Crystals of space group R3m that contain nitrogen and their volume per atom and elastic constant C13

Below you'll find the volume per atom and elastic constant C13 of 10 crystals of space group R3m that contain nitrogen. Everything was calculated in UPET at the PET-OMAD-S level.

```
crystal     volume per atom (Å³)  C13 (GPa)
ZrHf3CN3                   11.70        169
Ga7P3N4                    14.76         67
Zr2Nb2RuN5                 10.74        200
SrCaNCl                    20.31         30
YSc2GaN4                   11.46         94
YScN2                      15.97         92
AlGa4N5                    11.20         87
ZrMoCN                     11.02        175
InBPN                      13.74         70
YAlN2                      14.11         91
```

Crystals with a larger volume per atom mostly have a lower elastic constant C13. YScN2 and InBPN don't follow the trend. The volume per atom of YScN2 is 15.97 Å³, that of InBPN 13.74 Å³, yet YScN2 has the higher elastic constant C13: 92 GPa against 70 GPa. ZrHf3CN3 and AlGa4N5 don't follow it either: ZrHf3CN3 has the larger volume per atom, 11.70 Å³ to 11.20 Å³ for AlGa4N5, but an elastic constant C13 of 169 GPa, which is higher than the 87 GPa of AlGa4N5.